The table lists the mean nearest-neighbour distance, maximum atomic spin moment, density of states near the Fermi level and work function of 7 films with (0001) faces. All values were calculated with PBEsol in VASP.

| crystal | crystal structure | film | mean nearest-neighbour distance (Å) | max. spin moment of an atom (μB) | DOS within 0.2 eV of the Fermi level (states/eV per atom) | work function (eV) |
|---|---|---|---|---|---|---|
| Ni(0001) | – | 10 Å, Ni at the surface | 2.4321 | 0.684 | 2.005 | 5.225 |
| Fe2O3(0001) | R-3c | 6.6 Å | 1.8367 | 3.445 | 0.787 | 4.094 |
| Sm(0001) | hcp | 5.9 Å | 3.5696 | 5.733 | 9.388 | 3.002 |
| CoIr(0001) | – | 8 Å, Ir at the surface | 2.4349 | 1.646 | 1.119 | 5.532 |
| Co(0001) | P6_3/mmc | 6.0 Å | 2.4072 | 1.651 | 1.176 | 5.130 |
| HfTi6In(0001) | – | 9 Å, In at the surface | 2.7648 | 0.338 | 1.461 | 4.386 |
| VGaSb(0001) | P3_112 | 11.6 Å | 2.6622 | 1.814 | 0.810 | 4.226 |

The work function is largest for CoIr(0001) and smallest for Sm(0001). The values are 5.532 eV and 3.002 eV. The table shows a trend. Where the work function is larger, the maximum atomic spin moment is mostly smaller. One exception is CoIr(0001). It has a larger work function than HfTi6In(0001) (5.532 eV against 4.386 eV), but its maximum atomic spin moment is larger (1.646 μB against 0.338 μB).